Comparison of point defects in crystals that contain selenium by calculated change in volume per atom and distance to the site's neighbours

Calculations with PBE in VASP were carried out for 10 point defects in crystals that contain selenium. The resulting change in volume per atom and distance to the site's neighbours are summarized in the table.

| crystal | crystal structure | defect | change in volume (%) | mean distance to neighbours (Å) |
|---|---|---|---|---|
| CuBiSeO | P4/nmm | Br-doped, cell of 32 atoms | 3.7 | 3.2662 |
| SnPbSe2 | R-3m | In-doped, cell of 28 atoms | -0.9 | 3.0520 |
| Cd4Te3Se | P-43m | 8.33% Bi | 0.4 | 2.8783 |
| ZnHgTeSe | Pmm2 | Bi-doped, cell of 32 atoms | 0.4 | 2.7846 |
| Sn2SeS3 | R-3m | As-doped, cell of 24 atoms | 0.8 | 2.7450 |
| Cd5HgSe4S2 | P3m1 | 5% In | 0.9 | 2.6429 |
| Cd8Te3SeS4 | P3m1 | 12.5% P | -0.3 | 2.5189 |
| ZnHg2Te2Se | I-4m2 | 10% P | -2.6 | 2.4263 |
| Cd2HgSeS2 | P3m1 | Al-doped, cell of 24 atoms | -1.0 | 2.4086 |
| ZnBeSe2 | P3m1 | N-doped, cell of 36 atoms | -4.0 | 1.7775 |

The largest change in volume per atom in the table is found for Br-doped CuBiSeO (3.7 %), and the smallest change in volume per atom for N-doped ZnBeSe2 (-4.0 %). In most cases, the change in volume per atom is larger where the distance to the site's neighbours is larger.

Counter to the trend, In-doped SnPbSe2 shows a change in volume per atom of -0.9 %, which is smaller than the 0.9 % found for Cd5HgSe4S2 with 5% In, even though In-doped SnPbSe2 has the larger distance to the site's neighbours (3.0520 Å against 2.6429 Å). When the table is divided into the 3 crystals that contain zinc and the others, mean changes in volume per atom of -2.1 % and 0.5 % are found, respectively.